Calculated ionisation energy, minimum direct gap and electron affinity of films with (11-20) faces that contain nitrogen

For 9 films with (11-20) faces that contain nitrogen, the table gives the ionisation energy, minimum direct gap and electron affinity as we calculate them with PBE, using VASP 6.6.1.

```
crystal           crystal structure                    film  ionisation energy (eV)  minimum direct gap (eV)  electron affinity (eV)
ZnGeN2(11-20)                  P3m1                   4.8 Å                   5.612                    0.459                     5.2
InBPN(11-20)                   P3m1                   6.8 Å                   4.824                    0.476                     4.3
AlGaAsN(11-20)                 P3m1                   7.2 Å                   5.026                    0.506                     4.5
In2B2P3N(11-20)                   –   7 Å, N at the surface                   4.598                    0.805                     3.8
InAlN2(11-20)                   R3m                   6.7 Å                   5.243                    1.121                     4.3
YScIn2N4(11-20)                   –   7 Å, Y at the surface                   4.134                    1.162                     3.0
YAl6In2N9(11-20)                  –  10 Å, Y at the surface                   4.004                    1.468                     2.6
AlGa2N3(11-20)                 P3m1                   6.4 Å                   5.739                    1.837                     4.0
AlBN2(11-20)                      –   7 Å, N at the surface                   4.962                    2.464                     2.5
```

- ZnGeN2(11-20) gives the smallest minimum direct gap we find in this table, 0.459 eV, while AlBN2(11-20) gives the largest minimum direct gap, 2.464 eV.
- Crystals with a larger electron affinity mostly have a smaller minimum direct gap.
- AlGa2N3(11-20) and YScIn2N4(11-20) go against this tendency: AlGa2N3(11-20) has the larger electron affinity (4.0 eV against 3.0 eV), yet its minimum direct gap is larger, 1.837 eV against 1.162 eV.
- Averaged over the 5 crystals that contain aluminium, the minimum direct gap is 1.479 eV, against 0.726 eV for the remaining crystals.